Table of minimum direct gaps for crystals that contain lithium

The table lists the minimum direct gaps of 8 crystals that contain lithium, calculated with RPBE in PySCF. Prior to these calculations, the structures were relaxed with PBEsol. The mean atomic mass in the table was obtained from the chemical formula and was not a result of the calculations.

| crystal | mean atomic mass (u) | minimum direct gap (eV) |
|---|---|---|
| LiBiCl6 (R-3) | 54 | 0.727 |
| LiAgCl2 (P4/mmm) | 46 | 3.865 |
| Li6Br3N (Fm-3m) | 30 | 2.546 |
| LiI (rock salt) | 67 | 4.633 |
| LiF (wurtzite) | 13 | 8.020 |
| LiO (P6_3/mmc) | 11 | 2.347 |
| LiAlO2 (P6_3/mmc) | 16 | 4.121 |
| Li2TaNbO6 (P4/m) | 38 | 2.429 |

The minimum direct gap was largest for LiF (8.020 eV) and smallest for LiBiCl6 (0.727 eV). In this set of crystals, the mean atomic mass varied without any apparent dependence on the minimum direct gap.